Worked example: degree of spin polarisation near the Fermi level, density of states near the Fermi level and net spin moment per atom of crystals that contain iodine

The table below lists the degree of spin polarisation near the Fermi level, density of states near the Fermi level and net spin moment per atom of 6 crystals that contain iodine, all calculated with r2SCAN in VASP 6.6.1. It should be borne in mind that the atomic positions and cell shapes come from a prior relaxation with rev-vdW-DF2.

| crystal | structure | degree of spin polarisation (%) | DOS within 0.2 eV of the Fermi level (states/eV per atom) | net moment per atom (μB) |
|---|---|---|---|---|
| FeI2 | CdI2 type | 100.00 | 0.9 | 1.3 |
| CrSbI | P-6m2 | 73.71 | 0.8 | 1.1 |
| Mn2PI | P3m1 | 73.25 | 0.6 | 2.4 |
| CrPI | P-6m2 | 99.98 | 0.6 | 1.0 |
| FeI3 | P6_3/mcm | 23.81 | 0.6 | 1.2 |
| MoPI | P-6m2 | 45.14 | 0.5 | 0.3 |

Of all the crystals listed, FeI2 has the highest degree of spin polarisation near the Fermi level (100.00 %) and FeI3 the lowest (23.81 %). Crystals with a higher density of states near the Fermi level tend, on the whole, to have a higher degree of spin polarisation near the Fermi level as well. Compare CrSbI with CrPI. The density of states near the Fermi level of CrSbI is higher (0.8 states/eV per atom against 0.6 states/eV per atom), while its degree of spin polarisation near the Fermi level is lower (73.71 % against 99.98 %).